This table contains 8 point defects in crystals that contain germanium together with their maximum gap near the Fermi level and maximum atomic spin moment. None of the values were taken from elsewhere, since I calculated all of them with r2SCAN+rVV10 in the unnamed code. The atomic positions and cell shapes come from a relaxation that I had done before with r2SCAN.

```
crystal,crystal structure,defect,max. gap near the Fermi level (eV),max. spin moment of an atom (μB)
ZnCu2GeS4,I-42m,5% Cl,0.340,0.195
Si2GeO6,C2,"Ge vacancy, cell of 35 atoms",3.279,0.689
SiGeSnN4,P2_1/m,25% B,1.818,0.329
Mg2HfGeO6,R3,"Mg vacancy (site 2 of 2), cell of 39 atoms",4.450,0.337
Ge3N4,P31c,"N vacancy (site 2 of 4), cell of 27 atoms",1.541,0.051
Ge2SnO6,C2/c,"Bi-doped, cell of 36 atoms",1.983,0.185
CaGe2O5,Pbam,"B-doped, cell of 32 atoms",1.482,0.449
GeNi2O4,spinel,"Li-doped, cell of 28 atoms",1.529,1.644
```

The maximum atomic spin moment and the maximum gap near the Fermi level do not seem to be related in any clear way here. Of all the crystals in the table, Li-doped GeNi2O4 has the largest maximum atomic spin moment (1.644 μB) and the N vacancy in Ge3N4 the smallest (0.051 μB). For the 5 crystals that contain oxygen, I got a mean maximum atomic spin moment of 0.661 μB, compared with 0.192 μB for all other crystals in the table.